**Calculated band gaps of crystals that contain oxygen**

The table below gives band gaps for 8 crystals that contain oxygen, calculated with r2SCANh using the unnamed plane-wave code. The atomic positions and cell shapes were taken from a prior relaxation with PBEsol. Keep in mind that the mean atomic mass is fixed by the formula alone and is not a calculated result.

```
crystal	structure	mean atomic mass (u)	band gap (eV)
DyTaO4	P2/c	67.9	4.0
WTeO6	R32	50.9	3.0
ZrO2	P2_1/c	41.1	5.0
BaCaTi2O6	I-42m	36.9	3.2
YScO3	R-3c	36.4	5.3
MgZnO2	C2/m	30.4	3.9
AlGaO3	R3c	28.9	5.6
CO2	I-42d	14.7	9.6
```

- As a rule, the band gap is smaller where the mean atomic mass is higher. This is a tendency, not a strict law.
- Compare DyTaO4 with BaCaTi2O6. Although DyTaO4 has the higher mean atomic mass (67.9 u, against 36.9 u), its band gap of 4.0 eV is larger than the 3.2 eV of BaCaTi2O6.
- The band gap ranges from 3.0 eV for WTeO6 to 9.6 eV for CO2.